Crystals of space group Pmmm, calculated densities of states near the Fermi level

Calculated values (RPBE, SIESTA) of the densities of states near the Fermi level are tabulated for 9 crystals of space group Pmmm. The crystal structures had been relaxed beforehand with PBE. Mean atomic masses are taken from the formulas, not from the calculations.

| crystal | mean atomic mass (u) | DOS within 0.2 eV of the Fermi level (states/eV per atom) |
|---|---|---|
| NbAlB4 | 27.19 | 0.22 |
| HfTaV2Si4 | 71.71 | 0.60 |
| HfAlB4 | 41.45 | 0.14 |
| ScAlB4 | 19.20 | 0.23 |
| HfTaNb2Si4 | 82.20 | 0.45 |
| NiIrW2 | 154.65 | 0.72 |
| TiAlB4 | 19.68 | 0.15 |
| HfTi2TaSi4 | 70.94 | 0.57 |
| ZrAlB4 | 26.91 | 0.16 |

Crystals with a higher mean atomic mass mostly have a higher density of states near the Fermi level as well. HfAlB4 and ScAlB4 run against this. HfAlB4 has the higher mean atomic mass (41.45 u against 19.20 u), but its density of states near the Fermi level, 0.14 states/eV per atom, is lower than the 0.23 states/eV per atom of ScAlB4. The density of states near the Fermi level ranges from 0.14 states/eV per atom for HfAlB4 to 0.72 states/eV per atom for NiIrW2. The density of states near the Fermi level is not monotonic down the group in TiAlB4 0.15 states/eV per atom, ZrAlB4 0.16 states/eV per atom, HfAlB4 0.14 states/eV per atom.